For each of 11 crystals of space group I4/mmm that contain copper, the workflow calculated the formation energy, Fermi velocity and density of states near the Fermi level with r2SCAN, using GPAW. The results are collected in the following table.

```
crystal  formation energy (eV/atom)  mean Fermi velocity (×10⁵ m/s)  DOS within 0.2 eV of the Fermi level (states/eV per atom)
CuF                          -1.001                             2.0                                                      0.466
ScCu2                        -0.266                             5.3                                                      0.360
Cu2Pt                        -0.129                             8.6                                                      0.344
Ti2Cu                        -0.128                             3.6                                                      0.470
HfCu2                        -0.123                             2.6                                                      0.467
Al2Cu                        -0.091                            11.8                                                      0.334
GaCu2                        -0.074                            11.3                                                      0.238
LiCu3                        -0.004                             9.3                                                      0.286
InCu2                         0.011                            12.6                                                      0.213
CdCu2                         0.043                            11.5                                                      0.277
Cu3Pb                         0.242                             9.3                                                      0.271
```

Looking at the density of states near the Fermi level column, Ti2Cu stands at the top with 0.470 states/eV per atom, whereas InCu2, at 0.213 states/eV per atom, has the lowest density of states near the Fermi level of the table. As a broad tendency, the crystals with a higher density of states near the Fermi level are the ones with a lower Fermi velocity, though not in every case. One exception is Al2Cu compared with Cu3Pb. Although the density of states near the Fermi level of Al2Cu is higher, at 0.334 states/eV per atom against 0.271 states/eV per atom, its Fermi velocity of 11.8 ×10⁵ m/s is higher than the 9.3 ×10⁵ m/s of Cu3Pb.